Computed density, formation energy and volume per atom in crystals that contain tellurium

In this table you will find 15 crystals that contain tellurium. I computed their density, formation energy and volume per atom with PBE+D3(BJ), running GPAW. Unlike the other values, the mean atomic mass follows from the chemical formula and not from the calculations.

\begin{tabular}{lrrrr}
\hline
crystal & density (g/cm³) & mean atomic mass (u) & formation energy (eV/atom) & volume per atom (Å³) \\
\hline
HfPtTe4 (C2/m) & 8.99 & 147 & -0.463 & 27.2 \\
HfTaVTe6 (P3m1) & 8.44 & 131 & -0.464 & 25.7 \\
ReMoTe2S2 (P3m1) & 8.37 & 100 & -0.361 & 19.9 \\
Nb2W2TeSe7 (P3m1) & 8.17 & 103 & -0.638 & 20.9 \\
Mo4TeSe7 (Pm) & 7.28 & 89 & -0.626 & 20.2 \\
Bi2SbAsTe5Se (Pm) & 7.28 & 133 & -0.148 & 30.4 \\
NbWTeS3 (Pmm2) & 7.07 & 83 & -0.859 & 19.6 \\
Hf4Te3S5 (Pm) & 7.06 & 105 & -1.359 & 24.7 \\
Nb4Te3Se5 (P3m1) & 7.00 & 96 & -0.687 & 22.7 \\
GaAuTe2 (P-6m2) & 6.93 & 130 & 0.104 & 31.3 \\
ZrTiTe4 (P2/m) & 6.77 & 108 & -0.786 & 26.5 \\
CdAsTe3 (C2/m) & 6.16 & 114 & 0.015 & 30.7 \\
Sn4Te3Se3S2 (P3m1) & 6.11 & 97 & -0.283 & 26.2 \\
Sn4Te4SeS3 (P3m1) & 6.07 & 97 & -0.245 & 26.5 \\
Ga2TeSe (P-6m2) & 5.26 & 87 & -0.414 & 27.3 \\
\hline
\end{tabular}

As a rough rule, the larger the volume per atom, the higher the formation energy, with some exceptions. I would point to ZrTiTe4 and ReMoTe2S2 as a case that goes against this. Although ZrTiTe4 has the larger volume per atom (26.5 Å³, compared with 19.9 Å³), its formation energy (−0.786 eV/atom) is lower than that of ReMoTe2S2 (−0.361 eV/atom).